**Maximum atomic spin moment and gap between filled and empty levels of silicon-doped crystals**

The table lists maximum atomic spin moment and gap between filled and empty levels for 6 silicon-doped crystals, calculated with LDA in CP2K 2026.2. Before the calculations, each structure was relaxed using PBEsol.

```
crystal     crystal structure                                                               defect  max. spin moment of an atom (μB)  gap between filled and empty levels (eV)
BN                          –                                    Si-doped, sheet, cell of 32 atoms                             0.755                                      1.35
MgScGaSnN4                 Pm  Si-doped, +3.6% biaxial strain in the (100) plane, cell of 32 atoms                             0.668                                      0.04
AlCuCl4                 P-42c                                           Si-doped, cell of 24 atoms                             0.483                                      0.24
V3Ga3N8                    Pm                                           Si-doped, cell of 28 atoms                             1.101                                      0.00
Na3AlP2                  Ibam                                           Si-doped, cell of 24 atoms                             0.579                                      0.00
ScAl2GaN4                  Pm                                           Si-doped, cell of 32 atoms                             0.337                                      0.00
```

In this set, maximum atomic spin moment shows no clear dependence on gap between filled and empty levels. 3 entries contain gallium. Their gap between filled and empty levels averages 0.01 eV, compared with 0.53 eV for the others.